**The density, band gap and mean nearest-neighbour distance of crystals of 5 elements**

Calculations with r2SCAN+D4 in VASP provide the density, band gap and mean nearest-neighbour distance of 8 crystals of 5 elements, which are set out in the table below. It should be kept in mind that the mean atomic mass is determined by the formula and is not an outcome of the calculations.

| crystal | mean atomic mass (u) | density (g/cm³) | band gap (eV) | mean nearest-neighbour distance (Å) |
|---|---|---|---|---|
| AlGaIn2Te2Se2 (Pm) | 92.44 | 5.056 | 0.8 | 2.5733 |
| GaSb3Te2Se2S2 (Cm) | 91.23 | 5.497 | 0.6 | 2.6463 |
| ZnCd2HgSe2S2 (R3m) | 89.11 | 5.811 | 0.5 | 2.4904 |
| AlGaIn2As2P2 (Pmm2) | 67.27 | 4.673 | 1.2 | 2.4463 |
| BaNaLaTeO6 (F-43m) | 52.28 | 6.424 | 3.7 | 2.1278 |
| BaLiLaTeO6 (F-43m) | 50.68 | 6.651 | 4.0 | 2.1106 |
| RbCdCO3F (P-6m2) | 39.55 | 4.518 | 2.4 | 1.7873 |
| Li4H4SeSO10 (P1) | 15.14 | 2.425 | 5.2 | 1.4548 |

Within this set, GaSb3Te2Se2S2 has the largest mean nearest-neighbour distance, at 2.6463 Å, whereas Li4H4SeSO10 has the smallest mean nearest-neighbour distance, at 1.4548 Å. There is a general tendency for the mean nearest-neighbour distance to increase along with the mean atomic mass: a higher mean atomic mass usually goes together with a larger mean nearest-neighbour distance. AlGaIn2Te2Se2 runs against this tendency: its mean atomic mass of 92.44 u is higher than that of GaSb3Te2Se2S2 (91.23 u), yet its mean nearest-neighbour distance, 2.5733 Å, is smaller than the 2.6463 Å found for GaSb3Te2Se2S2.